Calculations with PBE in Quantum ESPRESSO 7.5 supplied the formation energies shown here for 11 crystals that contain mercury. Only the formula is needed for the mean atomic mass, so it is not a result of the calculations.

| crystal | structure | formation energy (eV/atom) | mean atomic mass (u) |
|---|---|---|---|
| CdHg6Te5Se2 | R3m | -0.194 | 151 |
| VInHg2As4 | I-4 | 0.070 | 108 |
| Mg2Hg4SeS5 | P3m1 | -0.533 | 91 |
| Nb6HgSn | Pm-3 | -0.007 | 110 |
| MgZnHg2O4 | Pmmm | -0.843 | 69 |
| ZrHgB2O6 | R-3 | -2.270 | 41 |
| Zn3Hg2TeSe2S2 | Pm | -0.423 | 95 |
| Ba2HgB2O6 | R-3m | -2.224 | 54 |
| Hg4Te3S | Cmmm | 0.141 | 152 |
| CdHgIr2O6 | Amm2 | -0.587 | 79 |
| HgIrO3 | Cmcm | -0.442 | 88 |

Hg4Te3S has the highest formation energy in the table, at 0.141 eV/atom, and ZrHgB2O6 the lowest, at -2.270 eV/atom. As a rule, though not always, the entries with a higher formation energy also show a higher mean atomic mass. Consider VInHg2As4 and CdHg6Te5Se2. Although the formation energy of VInHg2As4 is higher (0.070 eV/atom against -0.194 eV/atom), its mean atomic mass is lower: 108 u against 151 u. Averaged over the 5 crystals that contain oxygen, the formation energy is -1.273 eV/atom. For the rest, it is -0.158 eV/atom.